**Density and volume per atom across crystals of space group P4/mmm**

We ran PBE in VASP on 8 crystals of space group P4/mmm. What came out is the density and volume per atom you see in the table. The mean atomic mass is just the formula, worked out. No calculation needed.

| crystal | mean atomic mass (u) | density (g/cm³) | volume per atom (Å³) |
|---|---|---|---|
| NaW3 | 143.63 | 14.33 | 16.64 |
| TaAs | 127.94 | 10.36 | 20.51 |
| NbCl | 64.18 | 6.44 | 16.55 |
| Sn2TeS3 | 76.87 | 5.83 | 21.91 |
| KHgF2 | 69.42 | 5.81 | 19.83 |
| Si3Te | 52.96 | 4.70 | 18.72 |
| Ga2PdS2 | 62.00 | 4.32 | 23.85 |
| CsMg3 | 51.46 | 2.27 | 37.64 |

The volume per atom runs from 16.55 Å³ for NbCl up to 37.64 Å³ for CsMg3. Now compare the density with the volume per atom. A higher density mostly comes with a smaller volume per atom. But look at TaAs and Si3Te. TaAs has the higher density, 10.36 g/cm³ against 4.70 g/cm³. Yet its volume per atom is larger: 20.51 Å³ against 18.72 Å³. Look at the mean atomic masses. For TaAs it is 127.94 u. For Si3Te it is 52.96 u. Density is mean atomic mass over volume per atom. So TaAs ends up denser, even with the larger volume per atom.